# Crystals of space group P3m1: volume per atom and minimum direct gap

The table below lists volume per atom and minimum direct gap for 10 crystals of space group P3m1, all calculated with PBEsol in the unnamed code.

| crystal | volume per atom (Å³) | minimum direct gap (eV) |
|---|---|---|
| Al2BN3 | 8.989 | 4.454 |
| MgCd2Te3 | 33.890 | 1.046 |
| B3Sb2P | 15.681 | 0.994 |
| AlGa4BN6 | 10.333 | 2.428 |
| Al6SbAs5 | 23.833 | 0.752 |
| La3YO6 | 15.299 | 3.881 |
| AlB2N3 | 7.380 | 4.711 |
| Si4SnC5 | 11.384 | 2.123 |
| AlB5N6 | 6.600 | 4.469 |
| Al3Ga2InP6 | 21.119 | 1.085 |

In general, a larger minimum direct gap goes with a smaller volume per atom in this table. Compare MgCd2Te3 with B3Sb2P: MgCd2Te3 has the larger minimum direct gap, 1.046 eV against 0.994 eV, while its volume per atom of 33.890 Å³ is larger than the 15.681 Å³ of B3Sb2P.

Of all entries, MgCd2Te3 shows the largest volume per atom, 33.890 Å³, and AlB5N6 the smallest, 6.600 Å³. If you take the 4 crystals that contain nitrogen, their volume per atom averages 8.325 Å³, while the rest come to 20.201 Å³.